**Calculated surface energy relative to the bulk and H2 and ionisation energy for films that contain germanium**

For 14 films that contain germanium we calculated the surface energy relative to the bulk and H2 and ionisation energy with PBEsol in VASP, and the table collects those values.

| crystal | crystal structure | film | surface energy against bulk and H2 (J/m²) | ionisation energy (eV) |
|---|---|---|---|---|
| Si2Ge3Sn(010) | Cm | 6.1 Å, H-capped | 0.272 | 4.652 |
| SiGeSn2(11-20) | R3m | 8.6 Å, H-capped | 0.367 | 4.502 |
| SiGe(11-20) | R-3m | 3.9 Å, H-capped | 0.226 | 4.977 |
| Si2Ge(11-20) | P3m1 | 3.9 Å, H-capped | 0.205 | 5.012 |
| SiGeSn(11-20) | P3m1 | 4.2 Å, H-capped | 0.261 | 4.946 |
| Ge3Sn(11-20) | R3m | 8.3 Å, H-capped | 0.329 | 4.446 |
| GeSn(100) | Pmma | 8.6 Å, H-capped | 0.337 | 4.424 |
| SiGe3Sn2(100) | Imm2 | 4.2 Å, H-capped | 0.321 | 4.779 |
| Si2GeSn(11-20) | P3m1 | 6.1 Å, H-capped | 0.218 | 5.057 |
| Si3Ge(010) | Pmc2_1 | 6.7 Å, H-capped | 0.227 | 4.562 |
| SiGe5(100) | Imm2 | 4.0 Å, H-capped | 0.286 | 4.914 |
| SiGe2Sn(11-20) | P3m1 | 4.1 Å, H-capped | 0.252 | 5.423 |
| SiGe4Sn(010) | Imm2 | 4.1 Å, H-capped | 0.302 | 4.708 |
| Ge2Sn(100) | C2/m | 6.3 Å, H-capped | 0.426 | 4.639 |

- Among these crystals, Ge2Sn(100) has the highest surface energy relative to the bulk and H2, 0.426 J/m², while Si2Ge(11-20) has the lowest, 0.205 J/m².
- Now compare surface energy relative to the bulk and H2 with ionisation energy: crystals with a higher surface energy relative to the bulk and H2 mostly have a lower ionisation energy.
- Against the trend, SiGe3Sn2(100) has a higher surface energy relative to the bulk and H2 than Si3Ge(010), 0.321 J/m² against 0.227 J/m², and an ionisation energy that is higher, 4.779 eV against 4.562 eV.
- Likewise for Ge2Sn(100) and Ge3Sn(11-20): Ge2Sn(100) comes with the higher surface energy relative to the bulk and H2 (0.426 J/m² versus 0.329 J/m²), and still the ionisation energy of Ge2Sn(100) is higher than that of Ge3Sn(11-20), 4.639 eV as opposed to 4.446 eV.
- Take the 11 crystals that contain silicon. Their mean surface energy relative to the bulk and H2 is 0.267 J/m². For the remaining crystals it's 0.364 J/m².